# Volume per atom, formation energy and shear modulus for a set of crystals of space group Cmme

Listed are 18 crystals of space group Cmme and their volume per atom, formation energy and shear modulus. The calculations used PET-OMat-S and were carried out in UPET.

```json
[
  {"crystal": "MnFeCo", "volume per atom (Å³)": 11.407, "formation energy (eV/atom)": 0.06, "shear modulus (GPa)": 78.34},
  {"crystal": "VMoSi4", "volume per atom (Å³)": 13.252, "formation energy (eV/atom)": -0.45, "shear modulus (GPa)": 139.51},
  {"crystal": "HfCoNiSi2", "volume per atom (Å³)": 13.441, "formation energy (eV/atom)": -0.74, "shear modulus (GPa)": 80.39},
  {"crystal": "Al2CuRu", "volume per atom (Å³)": 13.494, "formation energy (eV/atom)": -0.50, "shear modulus (GPa)": 57.05},
  {"crystal": "Hf4CN2", "volume per atom (Å³)": 13.581, "formation energy (eV/atom)": -1.36, "shear modulus (GPa)": 127.92},
  {"crystal": "WMoSi4", "volume per atom (Å³)": 13.627, "formation energy (eV/atom)": -0.41, "shear modulus (GPa)": 159.21},
  {"crystal": "HfCoRuSi2", "volume per atom (Å³)": 14.499, "formation energy (eV/atom)": -0.72, "shear modulus (GPa)": 81.80},
  {"crystal": "HfCoIrSi2", "volume per atom (Å³)": 14.537, "formation energy (eV/atom)": -0.80, "shear modulus (GPa)": 90.98},
  {"crystal": "HfCoPdSi2", "volume per atom (Å³)": 14.579, "formation energy (eV/atom)": -0.70, "shear modulus (GPa)": 70.91},
  {"crystal": "HfCoPtSi2", "volume per atom (Å³)": 14.627, "formation energy (eV/atom)": -0.76, "shear modulus (GPa)": 79.14},
  {"crystal": "VMoGe4", "volume per atom (Å³)": 15.151, "formation energy (eV/atom)": -0.13, "shear modulus (GPa)": 110.62},
  {"crystal": "WMo3", "volume per atom (Å³)": 15.889, "formation energy (eV/atom)": 0.00, "shear modulus (GPa)": 118.29},
  {"crystal": "ScGeSbS4", "volume per atom (Å³)": 22.216, "formation energy (eV/atom)": -0.71, "shear modulus (GPa)": 33.94},
  {"crystal": "LiSbSe2", "volume per atom (Å³)": 23.486, "formation energy (eV/atom)": -0.62, "shear modulus (GPa)": 25.17},
  {"crystal": "ScGeSbSe4", "volume per atom (Å³)": 25.300, "formation energy (eV/atom)": -0.64, "shear modulus (GPa)": 29.43},
  {"crystal": "Mg3SbAs", "volume per atom (Å³)": 26.614, "formation energy (eV/atom)": -0.35, "shear modulus (GPa)": 22.98},
  {"crystal": "Sc2GeTe4", "volume per atom (Å³)": 29.451, "formation energy (eV/atom)": -0.81, "shear modulus (GPa)": 28.44},
  {"crystal": "ScGeBiTe4", "volume per atom (Å³)": 32.063, "formation energy (eV/atom)": -0.42, "shear modulus (GPa)": 22.69}
]
```

The volume per atom mostly runs against the shear modulus. A higher shear modulus usually comes with a smaller volume per atom. Compare WMo3 with Al2CuRu. With 118.29 GPa against 57.05 GPa, WMo3 has the higher shear modulus. Its volume per atom, however, is larger, at 15.889 Å³ against 13.494 Å³.

Crystals that contain molybdenum, 4 in all, average 131.91 GPa in shear modulus, against 59.23 GPa for the rest. WMoSi4 has the highest shear modulus in the table, 159.21 GPa. The lowest shear modulus belongs to ScGeBiTe4, at 22.69 GPa. In the series HfCoNiSi2 80.39 GPa, HfCoPdSi2 70.91 GPa, HfCoPtSi2 79.14 GPa, one element moves down its group, but the shear modulus neither rises nor falls all the way.